### Crystals of space group C222, calculated bulk modulus, band gap and maximum zone-centre phonon frequency without LO shift

The following table contains calculated values of the bulk modulus, band gap and maximum zone-centre phonon frequency without LO shift for 10 crystals of space group C222. The calculations were carried out in VASP 6.6.1 with PBEsol.

| crystal | bulk modulus (GPa) | band gap (eV) | max. phonon at Γ, no LO shift (cm⁻¹) |
|---|---|---|---|
| W2MoSi6 | 230.5 | 0.00 | 421.55 |
| WMo2Si6 | 226.1 | 0.00 | 421.15 |
| NbW2Si6 | 218.5 | 0.00 | 429.03 |
| NbV2Si6 | 185.8 | 0.00 | 434.03 |
| Ti2TaGe6 | 141.6 | 0.00 | 287.21 |
| Ti2NbGe6 | 139.0 | 0.00 | 284.78 |
| Ti2VGe6 | 134.9 | 0.00 | 292.24 |
| AlGa2In3P6 | 75.2 | 1.16 | 415.42 |
| AuPdSn8 | 64.7 | 0.00 | 157.71 |
| Ga2InSb3 | 48.1 | 0.00 | 209.35 |

- As a rule, the crystals with the higher bulk modulus are also those with the higher maximum zone-centre phonon frequency without LO shift.
- This does not hold for W2MoSi6 and NbV2Si6. The bulk modulus of W2MoSi6 is higher (230.5 GPa against 185.8 GPa), but its maximum zone-centre phonon frequency without LO shift is lower (421.55 cm⁻¹ against 434.03 cm⁻¹).
- Along Ti2VGe6 292.24 cm⁻¹, Ti2NbGe6 284.78 cm⁻¹, Ti2TaGe6 287.21 cm⁻¹, where only one element moves down its group, the maximum zone-centre phonon frequency without LO shift does not follow a single direction.
- The highest maximum zone-centre phonon frequency without LO shift in the table is found for NbV2Si6 (434.03 cm⁻¹), the lowest for AuPdSn8 (157.71 cm⁻¹).

Band gaps calculated with PBEsol are usually smaller than measured ones.